### Calculated density of states near the Fermi level and mean nearest-neighbour distance for crystals that contain titanium

For 9 crystals that contain titanium, the density of states near the Fermi level and mean nearest-neighbour distance below were calculated with PBE in CP2K.

| crystal | DOS within 0.2 eV of the Fermi level (states/eV per atom) | mean nearest-neighbour distance (Å) |
|---|---|---|
| Ti4Ag3Ir (P4/mmm) | 1.3 | 2.75 |
| HfTiW2Si4 (Pm) | 0.4 | 2.55 |
| TiVSi3Ge (C2) | 0.3 | 2.53 |
| ZrTi2NiSi4 (Pm) | 0.6 | 2.47 |
| Zr2Hf2TiN5 (R-3m) | 0.4 | 2.24 |
| TiMoSnC (Pmm2) | 1.1 | 2.22 |
| HfTiCO (P4/mmm) | 0.4 | 2.21 |
| ZrTiNbN3 (Imm2) | 0.4 | 2.18 |
| ZrTi2MoN4 (R3m) | 0.5 | 2.16 |

Ti4Ag3Ir has the highest density of states near the Fermi level in the table (1.3 states/eV per atom), and TiVSi3Ge has the lowest (0.3 states/eV per atom). Density of states near the Fermi level and mean nearest-neighbour distance show no clear relation in this table.